Each row of the table is one of 10 films that contain tellurium, and the columns give its ionisation energy, band gap and electron affinity. The numbers were calculated in SIESTA 5.4.2 with LDA. The atomic positions and cell shapes were taken from a prior relaxation with PBEsol.

```json
[
  {"crystal": "PdPtTe4(010)", "crystal structure": "P2_1/c", "film": "6.8 Å", "ionisation energy (eV)": 5.048, "band gap (eV)": 0.2, "electron affinity (eV)": 4.8},
  {"crystal": "GeSnTe2(110)", "crystal structure": "P4/mmm", "film": "12.2 Å", "ionisation energy (eV)": 4.348, "band gap (eV)": 0.3, "electron affinity (eV)": 4.0},
  {"crystal": "Na2CdSnTe4(100)", "crystal structure": "I-42m", "film": "12.3 Å", "ionisation energy (eV)": 5.557, "band gap (eV)": 0.7, "electron affinity (eV)": 4.8},
  {"crystal": "Sb4Te5Se(010)", "crystal structure": "Cm", "film": "8.5 Å", "ionisation energy (eV)": 4.979, "band gap (eV)": 0.7, "electron affinity (eV)": 4.2},
  {"crystal": "CdHgTeS(11-20)", "crystal structure": "R3m", "film": "8.7 Å", "ionisation energy (eV)": 5.587, "band gap (eV)": 1.1, "electron affinity (eV)": 4.5},
  {"crystal": "Pb5Te2S3(11-20)", "crystal structure": "R-3m", "film": "4.3 Å", "ionisation energy (eV)": 4.800, "band gap (eV)": 1.4, "electron affinity (eV)": 3.4},
  {"crystal": "BeTe(110)", "crystal structure": "zinc blende", "film": "11.9 Å", "ionisation energy (eV)": 5.492, "band gap (eV)": 1.7, "electron affinity (eV)": 3.8},
  {"crystal": "Zn4CdTe5(11-20)", "crystal structure": "R3m", "film": "6.5 Å", "ionisation energy (eV)": 5.356, "band gap (eV)": 1.8, "electron affinity (eV)": 3.6},
  {"crystal": "Zn2TeS(11-20)", "crystal structure": "R3m", "film": "6.1 Å", "ionisation energy (eV)": 5.709, "band gap (eV)": 1.8, "electron affinity (eV)": 3.9},
  {"crystal": "Cd3HgTe4(010)", "crystal structure": "Cm", "film": "4.6 Å", "ionisation energy (eV)": 5.582, "band gap (eV)": 2.3, "electron affinity (eV)": 3.3}
]
```

The electron affinity and the band gap mostly move in opposite directions: a larger electron affinity usually comes with a smaller band gap. Compare Zn2TeS(11-20) with Pb5Te2S3(11-20). Although Zn2TeS(11-20) has the larger electron affinity (3.9 eV, against 3.4 eV), its band gap of 1.8 eV is larger than the 1.4 eV of Pb5Te2S3(11-20).